In this section we turn to 17 crystals of space group P6_3/mmc, whose density, elastic constant C13 and elastic constant C12 were calculated with SevenNet-0 using SevenNet 0.13.0 and are set out in the table below. Unlike the other columns, the mean atomic mass requires no calculation of this kind, since it is fixed by the formula alone.

| crystal | mean atomic mass (u) | density (g/cm³) | C13 (GPa) | C12 (GPa) |
|---|---|---|---|---|
| TiMo2N | 63.44 | 8.0 | 185.3 | 228 |
| Mo3Sn | 101.64 | 9.8 | 136.7 | 195 |
| Zr2TaC | 93.85 | 9.1 | 114.3 | 128 |
| Zr2GaC | 66.05 | 6.3 | 101.5 | 81 |
| Zr2AlC | 55.36 | 5.2 | 99.0 | 81 |
| Zr2InC | 77.32 | 6.9 | 95.1 | 88 |
| InNiAu | 123.49 | 12.5 | 92.8 | 195 |
| Zr2TeC | 80.51 | 7.2 | 87.4 | 75 |
| Zn2In2O5 | 48.93 | 6.0 | 84.2 | 145 |
| Mg4ScAlO7 | 21.63 | 3.1 | 81.8 | 108 |
| Zr2TlC | 99.71 | 8.7 | 78.3 | 71 |
| Pt2Sb3 | 151.09 | 11.0 | 76.0 | 137 |
| CeNiAs | 91.25 | 7.8 | 73.3 | 122 |
| CuInS2 | 60.62 | 4.3 | 42.5 | 31 |
| AlInTe3 | 104.92 | 5.4 | 30.1 | 45 |
| LiTaSe2 | 86.46 | 7.8 | 27.6 | 66 |
| Na2S | 26.01 | 2.1 | 17.7 | 63 |

- Of the crystals listed, TiMo2N has the highest elastic constant C13, 185.3 GPa, and Na2S the lowest, at 17.7 GPa.
- Comparing the elastic constant C13 with the elastic constant C12, one finds that the two mostly rise together, a higher elastic constant C13 going with a higher elastic constant C12 in most of the table.
- Compare Zr2GaC and Pt2Sb3. Although the elastic constant C13 of Zr2GaC is higher (101.5 GPa against 76.0 GPa), its elastic constant C12 (81 GPa) is lower than the 137 GPa of Pt2Sb3.